For 13 crystals that contain silicon, the density of states near the Fermi level, formation energy, minimum optical phonon frequency and transverse speed of sound were calculated with PBEsol using the unnamed code. The results are tabulated below.

| crystal | DOS within 0.2 eV of the Fermi level (states/eV per atom) | formation energy (eV/atom) | min. optical phonon at Γ (cm⁻¹) | transverse speed of sound (km/s) |
|---|---|---|---|---|
| PdMoSi2 (P4/mmm) | 0.546 | -0.36 | 50 | 2.121 |
| Ni2Ir2SiGe (P4mm) | 0.853 | -0.35 | 76 | 2.124 |
| TaMo2SiC4 (P3m1) | 0.241 | 0.23 | 80 | 2.758 |
| MgHfSi (P6_3/mmc) | 0.661 | -0.20 | 85 | 2.754 |
| TiPdSi2 (Pmmm) | 0.473 | -0.61 | 91 | 2.192 |
| HfTa3Si2 (Fmm2) | 0.565 | -0.64 | 108 | 3.137 |
| Nb4Si2CN (P-3m1) | 0.404 | -0.75 | 110 | 3.870 |
| Ni2Pd2SiGe (P4mm) | 0.153 | -0.62 | 116 | 2.712 |
| WSiGe (Fdd2) | 0.378 | -0.08 | 128 | 3.028 |
| Ti3Mo3Si4 (Amm2) | 0.730 | -0.67 | 128 | 4.329 |
| VWSi2Ge2 (P4/mmm) | 0.321 | -0.31 | 139 | 4.190 |
| VW2Si6 (C2/m) | 0.317 | -0.49 | 167 | 4.580 |
| HfSi2 (Immm) | 0.558 | -0.44 | 169 | 3.099 |

A higher minimum optical phonon frequency tended to go with a higher transverse speed of sound. HfSi2 (minimum optical phonon frequency 169 cm⁻¹, transverse speed of sound 3.099 km/s) and Ti3Mo3Si4 (minimum optical phonon frequency 128 cm⁻¹, transverse speed of sound 4.329 km/s) did not fit: the crystal with the higher minimum optical phonon frequency had the lower transverse speed of sound.

VW2Si6 and HfSi2 had nearly the same minimum optical phonon frequency (167 cm⁻¹ and 169 cm⁻¹) but clearly different transverse speeds of sound (4.580 km/s and 3.099 km/s). HfSi2 had the highest minimum optical phonon frequency, at 169 cm⁻¹, and PdMoSi2 the lowest, at 50 cm⁻¹. For the 3 entries that contain tungsten, the mean minimum optical phonon frequency came to 145 cm⁻¹. For the others it came to 101 cm⁻¹.